Table of density, formation energy and mean nearest-neighbour distance for crystals of space group P2_1/c

All 8 crystals of space group P2_1/c in the table were run through UPET with PET-MAD-S 1.6+D3(BJ) to obtain their density, formation energy and mean nearest-neighbour distance.

| crystal | density (g/cm³) | formation energy (eV/atom) | mean nearest-neighbour distance (Å) |
|---|---|---|---|
| PdPtTe4 | 9.19 | -0.2804 | 2.7427 |
| ZrS2 | 4.19 | -1.8461 | 2.5325 |
| RbBS3 | 2.82 | -0.9503 | 2.1990 |
| P2S3 | 2.33 | -0.2582 | 2.1193 |
| CuAgF4 | 5.47 | -1.5195 | 1.8635 |
| C5Br4 | 3.30 | 0.1118 | 1.6092 |
| C5F4 | 2.08 | -0.8542 | 1.3399 |
| H4C5 | 1.27 | -0.0272 | 1.1198 |

Crystals with a higher density tend to have a larger mean nearest-neighbour distance as well, though not in every case. An exception is CuAgF4 against RbBS3. Its density is higher (5.47 g/cm³ against 2.82 g/cm³), yet its mean nearest-neighbour distance is smaller (1.8635 Å against 2.1990 Å). At the top of the range sits PdPtTe4, with a mean nearest-neighbour distance of 2.7427 Å. H4C5 is at the bottom with 1.1198 Å.